Calculated surface energy and electron affinity of films with (100) faces

The surface energy and electron affinity shown below were not measured but calculated, with PBEsol in Quantum ESPRESSO, for 13 films with (100) faces.

\begin{tabular}{lrrrr}
\hline
crystal & crystal structure & film & surface energy (J/m²) & electron affinity (eV) \\
\hline
SnSiO4(100) & Pmn2\_1 & 8.9 Å & 1.4 & 5.877 \\
Al3Ga2As3P2(100) & Imm2 & 5.9 Å & 0.9 & 5.127 \\
HfCdAs2O8(100) & I-4m2 & 3.4 Å & 0.7 & 4.931 \\
GaTlSe2(100) & I4/mcm & 4.0 Å & 0.2 & 4.617 \\
GaIn4Sb5(100) & Imm2 & 6.8 Å & 0.5 & 4.483 \\
In3As2N(100) & Imm2 & 8.0 Å & 0.6 & 4.332 \\
Zn2HgSeS2(100) & Imm2 & 5.9 Å & 0.4 & 4.108 \\
TaAlO4(100) & C2/m & 17.4 Å & 1.6 & 3.865 \\
AlGa2N3(100) & Cmc2\_1 & 9.5 Å & 1.9 & 3.720 \\
CsPbBr3(100) & I4/mcm & 16.2 Å & 0.1 & 3.683 \\
Cs2S3(100) & Cmc2\_1 & 11.4 Å & 0.2 & 2.826 \\
Li2VAlO4(100) & Pmmn & 8.1 Å & 0.7 & 2.410 \\
Ba2PbAs2(100) & Cmc2\_1 & 8.9 Å & 0.6 & 2.313 \\
\hline
\end{tabular}

Of all the crystals listed, SnSiO4(100) has the largest electron affinity (5.877 eV) and Ba2PbAs2(100) the smallest (2.313 eV). Knowing the surface energy of a crystal in this table does not tell us much about its electron affinity, since the two show no clear relation here.